None of the numbers in this table were measured. They are the electronic permittivity and elastic constant C44 of 8 crystals of two elements, computed with PBEsol in Quantum ESPRESSO 7.5.

| crystal | electronic relative permittivity | C44 (GPa) |
|---|---|---|
| KN3 (P4/mmm) | 2.5 | 0 |
| RbI (rock salt) | 2.9 | 3 |
| KBr (rock salt) | 2.6 | 5 |
| RbI (CsCl type) | 3.4 | 6 |
| NaI (rock salt) | 3.5 | 7 |
| CsH (CsCl type) | 3.9 | 7 |
| BeTe (zinc blende) | 7.6 | 51 |
| SiC (wurtzite) | 7.1 | 150 |

Of all the crystals in the table, SiC has the highest elastic constant C44, at 150 GPa, and KN3 has the lowest, at 0 GPa. As a rule of thumb, the electronic permittivity follows the elastic constant C44 here. A crystal whose elastic constant C44 is higher mostly has an electronic permittivity that is higher. Compare KBr and RbI (rock salt): the elastic constant C44 is higher for KBr (5 GPa, against 3 GPa), while the electronic permittivity is lower (2.6, against 2.9).